You'll find 7 elemental crystals listed below together with their mean nearest-neighbour distance, Fermi velocity and density of states near the Fermi level, each calculated with PBEsol using VASP 6.6.1.

| crystal | mean nearest-neighbour distance (Å) | mean Fermi velocity (×10⁵ m/s) | DOS within 0.2 eV of the Fermi level (states/eV per atom) |
|---|---|---|---|
| Y (bcc) | 3.4366 | 2.749 | 2.52 |
| Cr (fcc) | 2.5280 | 3.331 | 1.76 |
| Pd (bcc) | 2.6703 | 4.918 | 1.24 |
| Rb (bcc) | 4.8167 | 7.349 | 0.89 |
| Na (bcc) | 3.5978 | 10.744 | 0.45 |
| Au (C2/m) | 2.8224 | 12.572 | 0.29 |
| Sn (bcc) | 3.2386 | 14.949 | 0.57 |

The mean nearest-neighbour distance ranges from 2.5280 Å for Cr up to 4.8167 Å for Rb. The density of states near the Fermi level does not follow the mean nearest-neighbour distance in any clear way in this set.